Each row of the table is one of 7 point defects in crystals that contain fluorine, and the columns give the maximum shift of a host atom and gap between filled and empty levels. These values were obtained by calculation with r2SCAN in the unnamed plane-wave code.

```
crystal  crystal structure                             defect  max. shift of a host atom (Å)  gap between filled and empty levels (eV)
CaF2              fluorite   H interstitial, cell of 25 atoms                          0.024                                       4.0
Cs2SiF6              Fm-3m  Cu interstitial, cell of 37 atoms                          0.009                                       1.1
HfSF2               P4/mmm        F vacancy, cell of 31 atoms                          0.137                                       1.0
CaZnBiF             P4/nmm   H interstitial, cell of 33 atoms                          1.238                                       0.0
ThNa2F6              P-62m       Na vacancy, cell of 26 atoms                          0.588                                       0.0
LuSc2F9               Cmmm  Lu interstitial, cell of 25 atoms                          0.972                                       0.8
LaOF                  R-3m       La vacancy, cell of 23 atoms                          0.252                                       0.8
```

There is a tendency here, though not a strict law. A larger maximum shift of a host atom generally goes with a smaller gap between filled and empty levels. Not every pair follows this rule. The H interstitial in CaF2 has a larger maximum shift of a host atom than the Cu interstitial in Cs2SiF6 (0.024 Å against 0.009 Å), yet its gap between filled and empty levels is larger: 4.0 eV against 1.1 eV.